Calculated density, minimum optical phonon frequency, lattice parameter a and maximum zone-centre phonon frequency without LO shift for crystals of space group P-42m that contain oxygen

The following 8 crystals of space group P-42m that contain oxygen were calculated with MACE-MPA-0 in MACE, and the table reports their density, minimum optical phonon frequency, lattice parameter a and maximum zone-centre phonon frequency without LO shift.

| crystal | density (g/cm³) | min. optical phonon at Γ (cm⁻¹) | a (Å) | max. phonon at Γ, no LO shift (cm⁻¹) |
|---|---|---|---|---|
| ZrHf2NbO8 | 8.229 | 98 | 5.1153 | 681.85 |
| ZrHf2MoO8 | 8.210 | 32 | 5.1044 | 683.70 |
| Hf2TiNbO8 | 7.986 | 90 | 5.1142 | 675.52 |
| Hf2TiVO8 | 7.654 | -48 | 5.0891 | 764.75 |
| InCuO | 6.015 | -26 | 4.3786 | 591.64 |
| LiInO | 4.545 | -219 | 4.8235 | 741.05 |
| NaInO | 3.911 | -96 | 4.9897 | 435.22 |
| Li8SO3 | 1.266 | -143 | 4.6811 | 763.82 |

The densities range from 1.266 g/cm³ for Li8SO3 to 8.229 g/cm³ for ZrHf2NbO8. There is a general tendency for the minimum optical phonon frequency to increase along with the density, with some departures from it. ZrHf2MoO8 and Hf2TiNbO8 run counter to this tendency. ZrHf2MoO8 has the higher density of the two, 8.210 g/cm³ against 7.986 g/cm³, but a lower minimum optical phonon frequency, 32 cm⁻¹ against 90 cm⁻¹.

By convention, imaginary phonon frequencies are reported in the table as negative numbers. A structure with such a frequency is not stable in its present form.